Below are ionisation energy and band gap of 16 films that contain selenium. All values were calculated with HSEsol in VASP. The crystal structures were relaxed beforehand with PBEsol.

| crystal | crystal structure | film | ionisation energy (eV) | band gap (eV) |
|---|---|---|---|---|
| ZnCdTeSe(11-20) | P3m1 | 8.5 Å | 6.027 | 2.4 |
| Al6SeC3S2(10-10) | P31m | 15.5 Å | 5.210 | 2.2 |
| ZnHgSeS(11-20) | P3m1 | 8.0 Å | 6.261 | 2.1 |
| Bi2SeO2(100) | I4/mmm | 7.7 Å | 5.426 | 2.1 |
| TaAlSeO3(001) | – | 10 Å, Se at the surface | 6.592 | 1.9 |
| SnPbSeS(11-20) | R3m | 4.2 Å | 5.143 | 1.9 |
| Sb2TeSeS(010) | P2_1/m | 8.1 Å | 5.513 | 1.8 |
| CdHgSeS(11-20) | R3m | 8.5 Å | 6.240 | 1.8 |
| CdHgTeSe(11-20) | P3m1 | 8.9 Å | 6.006 | 1.7 |
| ScInSeS(11-20) | – | 7 Å, Se at the surface | 5.099 | 1.7 |
| Ge2SnSe3(010) | Cm | 4.0 Å | 5.308 | 1.6 |
| Sc2GeTe2Se2(010) | Imm2 | 8.5 Å | 5.190 | 1.3 |
| SnPbSe2(11-20) | R-3m | 8.5 Å | 4.912 | 1.2 |
| Sb4Te3Se3(010) | C2/m | 8.3 Å | 5.206 | 1.1 |
| Ge2SeS(010) | Cm | 5.8 Å | 4.995 | 0.9 |
| Pb3Te2Se(10-10) | P-3m1 | 15.5 Å | 4.926 | 0.9 |

A higher ionisation energy is mostly found in crystals whose band gap is larger. Al6SeC3S2(10-10) does not fit this trend. Its band gap is larger than that of CdHgSeS(11-20) (2.2 eV against 1.8 eV), yet its ionisation energy is lower (5.210 eV against 6.240 eV). SnPbSeS(11-20) and CdHgTeSe(11-20) likewise go against the tendency. The band gap of SnPbSeS(11-20) is larger (1.9 eV against 1.7 eV), and still its ionisation energy is lower (5.143 eV against 6.006 eV).